We ran r2SCAN calculations in VASP 6.6.1 for 11 crystals of space group C2. The table shows the resulting mean nearest-neighbour distance, effective electron mass and minimum direct gap.

<table>
<tr><th>crystal</th><th>mean nearest-neighbour distance (Å)</th><th>electron mass (mₑ)</th><th>minimum direct gap (eV)</th></tr>
<tr><td>Si2GeO6</td><td>1.6324</td><td>0.522</td><td>5.58</td></tr>
<tr><td>YInSi2O7</td><td>1.7304</td><td>0.476</td><td>4.35</td></tr>
<tr><td>ZrSi3Ge2N8</td><td>1.7672</td><td>0.455</td><td>2.41</td></tr>
<tr><td>Mg2SiSnN4</td><td>1.8912</td><td>0.278</td><td>2.81</td></tr>
<tr><td>Al3GaCd2S8</td><td>2.2993</td><td>0.270</td><td>3.12</td></tr>
<tr><td>CuAg5As2S8</td><td>2.3119</td><td>0.140</td><td>0.63</td></tr>
<tr><td>AlInHgTe2S2</td><td>2.4569</td><td>0.179</td><td>1.17</td></tr>
<tr><td>TiSn3Se2S6</td><td>2.5191</td><td>0.474</td><td>0.51</td></tr>
<tr><td>In5As3P2</td><td>2.5855</td><td>0.032</td><td>0.45</td></tr>
<tr><td>AlGa3Ag4Te8</td><td>2.6750</td><td>0.094</td><td>0.88</td></tr>
<tr><td>Al2In3Sb5</td><td>2.7238</td><td>0.049</td><td>0.79</td></tr>
</table>

Where the effective electron mass is larger, the mean nearest-neighbour distance is usually smaller. An example against the trend: TiSn3Se2S6 has an effective electron mass of 0.474 mₑ, Al3GaCd2S8 one of 0.270 mₑ. The mean nearest-neighbour distance of TiSn3Se2S6 is 2.5191 Å, which is larger than 2.2993 Å for Al3GaCd2S8. The effective electron mass of YInSi2O7 (0.476 mₑ) is close to that of TiSn3Se2S6 (0.474 mₑ). The mean nearest-neighbour distance, however, is 1.7304 Å for YInSi2O7 and 2.5191 Å for TiSn3Se2S6. Whether each of these crystals can be made is an open question here. These calculations do not answer it. Some have never been made.